# Minimum optical phonon frequency, maximum zone-centre phonon frequency without LO shift and density of crystals that contain iron

This entry holds the minimum optical phonon frequency, maximum zone-centre phonon frequency without LO shift and density of 18 crystals that contain iron, as calculated with SevenNet-0 in SevenNet 0.13.0.

| crystal | structure | min. optical phonon at Γ (cm⁻¹) | max. phonon at Γ, no LO shift (cm⁻¹) | density (g/cm³) |
|---|---|---|---|---|
| Sr2TaFeO6 | P4/mmm | 66.7 | 712.2 | 6.45 |
| ZrFeO3 | R3c | 108.4 | 643.6 | 5.26 |
| NbFeSn2O6 | P4/mmm | -200.7 | 614.0 | 6.12 |
| FeCoNi2B2 | Fmm2 | -240.4 | 540.9 | 7.96 |
| CaFePb2O4 | Pmmm | -221.7 | 532.5 | 7.39 |
| Cs2LiFeF6 | P-3m1 | 25.8 | 513.5 | 4.01 |
| FeRuBi2O6 | R3 | 75.7 | 507.6 | 8.46 |
| FeCoF4 | Cmmm | 60.9 | 453.9 | 4.21 |
| Ca2FeMoSi2 | P-4m2 | 117.4 | 365.9 | 3.87 |
| MnFe2Co2Ni7 | Amm2 | 77.0 | 286.4 | 8.71 |
| ZnCrAlFe | P4mm | 116.7 | 275.9 | 6.50 |
| FeCo4 | C2/m | 133.0 | 244.2 | 8.76 |
| FeRu | R-3m | 53.0 | 239.3 | 10.71 |
| Fe2Ni2Pt3Rh | Cmmm | 56.3 | 222.7 | 14.34 |
| Fe2CoPt | Cmmm | -56.1 | 216.3 | 12.13 |
| Fe2Co3Cu3 | P-4m2 | 98.0 | 216.2 | 8.75 |
| MnFeCo2Pt4 | Pmm2 | 49.6 | 194.4 | 15.14 |
| FeCoPt2 | Pmmm | 74.7 | 173.9 | 15.51 |

Crystals with a higher maximum zone-centre phonon frequency without LO shift tend to have a lower density, though not in every case. The tendency does not hold for Sr2TaFeO6 and Ca2FeMoSi2. Although Sr2TaFeO6 has the higher maximum zone-centre phonon frequency without LO shift, 712.2 cm⁻¹ compared with 365.9 cm⁻¹, its density of 6.45 g/cm³ is higher than the 3.87 g/cm³ of Ca2FeMoSi2. Of all entries, FeCoPt2 shows the highest density (15.51 g/cm³) and Ca2FeMoSi2 the lowest (3.87 g/cm³). In the phonon table, a negative frequency stands for an imaginary one. An imaginary frequency means that the structure is not stable in this form.